The table lists the band gap, density and formation energy of 17 crystals of three elements, which we calculate with r2SCAN in GPAW 26.7.0. The formula fixes the mean atomic mass, so this column is not a calculated result.

```
crystal                mean atomic mass (u)  band gap (eV)  density (g/cm³)  formation energy (eV/atom)
Na3AsS4 (P-43m)                       34.02           3.14             1.41                     -0.8928
Cs3BiCl6 (Fm-3m)                      82.04           4.37             3.27                     -1.8389
Al8As7P (Cm)                          48.21           1.80             3.54                     -0.6482
Mg3PbS4 (Pm-3m)                       51.04           0.00             4.15                     -1.2814
YAlN2 (P-6m2)                         35.98           0.88             4.29                     -1.2306
NaSbF4 (R-3m)                         36.79           4.06             4.31                     -2.5308
CuInS2 (P3m1)                         60.62           0.00             4.72                     -0.5773
CdAl2O4 (spinel)                      32.91           3.37             5.18                     -2.6650
In3SbAs2 (I-4m2)                     102.68           0.00             5.59                     -0.3243
PbSnS2 (P4/mmm)                       97.51           0.00             6.33                     -0.5407
Ti2CuRu (P4/mmm)                      65.09           0.00             7.51                     -0.4299
SrAuAs (P6_3/mmc)                    119.84           0.00             7.98                     -1.0649
TiW3Si8 (Immm)                        68.67           0.00             8.40                     -0.3245
TiNbCo4 (R-3m)                        62.75           0.00             8.54                     -0.0766
ZrCoBi (half-Heusler)                119.71           1.15            10.09                     -0.4514
Be4InAu3 (R3)                         92.72           0.00            11.29                      0.0112
Ga4FeIr3 (Im-3m)                     113.92           0.00            14.11                     -0.3203
```

The density and the formation energy tend to move together: where the density is higher, the formation energy is usually higher too. CdAl2O4 departs from this tendency. Its density is higher than that of Na3AsS4 (5.18 g/cm³ against 1.41 g/cm³), but its formation energy is lower (-2.6650 eV/atom against -0.8928 eV/atom). Another exception concerns NaSbF4 and Al8As7P. The density of NaSbF4 reaches 4.31 g/cm³, while that of Al8As7P is 3.54 g/cm³, but the formation energy of NaSbF4 is lower at -2.5308 eV/atom compared with -0.6482 eV/atom for Al8As7P. Close values of the density (4.29 g/cm³ for YAlN2, 4.31 g/cm³ for NaSbF4) do not bring close values of the formation energy, which are -1.2306 eV/atom and -2.5308 eV/atom.